# Crystals that contain sodium: calculated effective electron mass, band gap, minimum optical phonon frequency and maximum zone-centre phonon frequency without LO shift

Below are calculated values of the effective electron mass, band gap, minimum optical phonon frequency and maximum zone-centre phonon frequency without LO shift for 11 crystals that contain sodium, obtained with PBEsol in VASP.

```
crystal             electron mass (mₑ)  band gap (eV)  min. optical phonon at Γ (cm⁻¹)  max. phonon at Γ, no LO shift (cm⁻¹)
NaNO2 (Imm2)                      2.82            2.4                           129.00                                1342.8
NaMgBO3 (C2/c)                    0.46            3.7                            68.47                                1247.1
NaLiB2F8 (Amm2)                   0.67            8.1                           −91.71                                1071.7
NaLiTa2O6 (Amm2)                  0.46            2.5                          −180.22                                 906.5
NaHf2BiO6 (P4/mmm)                0.41            2.0                          −155.65                                 802.5
NaSbS2 (R-3m)                     0.24            0.9                            80.58                                 254.7
NaLiCl2 (P4/mmm)                  0.42            5.5                            47.11                                 243.9
NaAgBr2 (P4/mmm)                  0.22            0.8                            35.13                                 179.0
Na2LuAgI6 (Fm-3m)                 0.33            1.9                           −71.78                                 147.4
RbNa2BiI6 (Fm-3m)                 0.48            2.5                           −77.56                                 128.0
NaTlI2 (P4/mmm)                   0.43            1.8                            23.50                                 107.0
```

The effective electron mass is largest for NaNO2 (2.82 mₑ) and smallest for NaAgBr2 (0.22 mₑ). The band gap tends to follow the effective electron mass, being larger for most crystals whose effective electron mass is larger. NaNO2 and NaLiCl2 run against this tendency. Although the effective electron mass of NaNO2 is larger, 2.82 mₑ as against 0.42 mₑ, its band gap (2.4 eV) is smaller than that of NaLiCl2 (5.5 eV). NaTlI2 likewise breaks the pattern when set beside NaHf2BiO6. With 0.43 mₑ, its effective electron mass is larger than the 0.41 mₑ of NaHf2BiO6, but its band gap (1.8 eV) is smaller than that of NaHf2BiO6 (2.0 eV). Taken as a group, the 4 crystals that contain oxygen average 1.04 mₑ in effective electron mass, against 0.40 mₑ for all other entries. Where the phonon table shows a negative frequency, this denotes an imaginary frequency, so the structure cannot be considered stable in this form.